### Computed density and volume per atom for a set of crystals that contain zinc

The table lists 13 crystals that contain zinc with their density and volume per atom, calculated with SevenNet-l3i5 in SevenNet. The mean atomic mass requires no calculation beyond the formula.

| crystal | mean atomic mass (u) | density (g/cm³) | volume per atom (Å³) |
|---|---|---|---|
| ErZnPb (half-Heusler) | 147 | 10.0 | 24.4 |
| ZnCoRuGe (F-43m) | 75 | 9.6 | 12.9 |
| ZnPtSi (half-Heusler) | 96 | 9.4 | 17.0 |
| Zn3MoN4 (Pmn2_1) | 44 | 5.8 | 12.5 |
| Zn5PbTe6 (P3m1) | 108 | 5.6 | 31.9 |
| ZnTe (P6_3mc) | 96 | 5.4 | 29.6 |
| Zn3Te2Se (P6_3mc) | 88 | 5.3 | 27.7 |
| MgZn3O4 (P3m1) | 36 | 4.8 | 12.4 |
| Cs2ZrZn3F12 (R-3m) | 43 | 4.0 | 17.8 |
| MgZnF4 (P-42_1m) | 28 | 3.9 | 11.8 |
| MgZnF4 (I4_1md) | 28 | 3.9 | 11.8 |
| Ca2ZnN2 (I4/mmm) | 35 | 3.5 | 16.4 |
| Na2ZnS2 (P2_1/c) | 35 | 2.7 | 21.8 |

A tendency is seen for the mean atomic mass to be higher in crystals whose volume per atom is larger. Na2ZnS2 and ZnCoRuGe run against this. Na2ZnS2 has the larger volume per atom (21.8 Å³ against 12.9 Å³), but its mean atomic mass, 35 u, is lower than the 75 u of ZnCoRuGe. An exception is also observed between ZnTe and ErZnPb. With volume per atom values of 29.6 Å³ and 24.4 Å³, the larger volume per atom belongs to ZnTe. However, the mean atomic mass of ZnTe (96 u) is lower than that of ErZnPb (147 u). Split by whether they contain tellurium, the crystals give mean volumes per atom of 29.7 Å³ (3 crystals) and 15.9 Å³ (the rest).